We start from a table of 11 films that contain lead. The columns give the ionisation energy, minimum direct gap and surface energy, which were obtained from r2SCAN+rVV10 calculations run in the unnamed code.

| crystal | crystal structure | film | ionisation energy (eV) | minimum direct gap (eV) | surface energy (J/m²) |
|---|---|---|---|---|---|
| CdPbSeS(11-20) | R3m | 6.3 Å | 5.57 | 2.1 | 0.4 |
| PbSe2(100) | I4/mcm | 12.8 Å | 4.91 | 0.7 | 0.5 |
| PbO2(010) | Pbcn | 11.9 Å | 7.65 | 0.6 | 1.3 |
| Si3PbC4(11-20) | P3m1 | 8.1 Å | 4.36 | 0.4 | 1.5 |
| PbS(110) | rock salt | 10.4 Å | 4.44 | 0.2 | 0.7 |
| SnPbSeS(11-20) | R3m | 10.7 Å | 4.39 | 0.9 | 0.5 |
| SnPb2Se3(11-20) | P-3m1 | 8.5 Å | 4.51 | 1.2 | 0.4 |
| Pb3SeS2(010) | Immm | 9.0 Å | 4.59 | 1.1 | 0.4 |
| PbSe(110) | rock salt | 11.0 Å | 4.55 | 0.3 | 0.6 |
| SnPb2Te2Se(10-10) | P-3m1 | 7.8 Å | 4.96 | 0.9 | 0.5 |
| MoPbO4(001) | I4_1/a | 15.4 Å | 7.18 | 2.9 | 0.5 |

- If we sort by minimum direct gap, MoPbO4(001) comes out on top with 2.9 eV and PbS(110) ends up last with 0.2 eV.
- Now compare surface energy with minimum direct gap. On the whole, the crystals with a higher surface energy are the ones whose minimum direct gap is smaller.
- Compare MoPbO4(001) and Pb3SeS2(010). MoPbO4(001) has the higher surface energy, 0.5 J/m² against 0.4 J/m². But its minimum direct gap, 2.9 eV, is larger than the 1.1 eV of Pb3SeS2(010).
- Here is one more exception to the tendency. Compare PbO2(010) (surface energy: 1.3 J/m², minimum direct gap: 0.6 eV) with PbSe(110) (surface energy: 0.6 J/m², minimum direct gap: 0.3 eV). Of the two, PbO2(010) has the higher surface energy, but its minimum direct gap is larger.